Values of density of states near the Fermi level, lattice parameter a, transverse speed of sound and bulk modulus for 9 crystals with the cubic perovskite structure. They were calculated in VASP with PBE.

| crystal | DOS within 0.2 eV of the Fermi level (states/eV per atom) | a (Å) | transverse speed of sound (km/s) | bulk modulus (GPa) |
|---|---|---|---|---|
| InFeO3 | 0.5 | 3.797 | 3.132 | 166.48 |
| TaZnO3 | 0.4 | 3.992 | 2.904 | 200.27 |
| TaCdO3 | 0.4 | 4.028 | 2.612 | 196.34 |
| TaHgO3 | 0.3 | 4.041 | 2.501 | 198.54 |
| SrNbO3 | 0.2 | 4.061 | 3.851 | 174.02 |
| CsTlF3 | 0.2 | 4.790 | 1.622 | 41.74 |
| CsCuCl3 | 0.4 | 4.987 | 2.097 | 35.90 |
| CsTlBr3 | 0.2 | 5.875 | 1.138 | 17.88 |
| CsTlI3 | 0.3 | 6.290 | 0.967 | 13.37 |

SrNbO3 has the highest transverse speed of sound in the table, 3.851 km/s. CsTlI3 has the lowest transverse speed of sound, 0.967 km/s. There is a tendency here. Crystals with a larger lattice parameter a usually have a lower transverse speed of sound. Compare SrNbO3 with TaZnO3. SrNbO3 has the larger lattice parameter a (4.061 Å against 3.992 Å), but its transverse speed of sound is higher (3.851 km/s against 2.904 km/s). Down one group: TaZnO3 2.904 km/s, TaCdO3 2.612 km/s, TaHgO3 2.501 km/s. The transverse speed of sound falls at each step.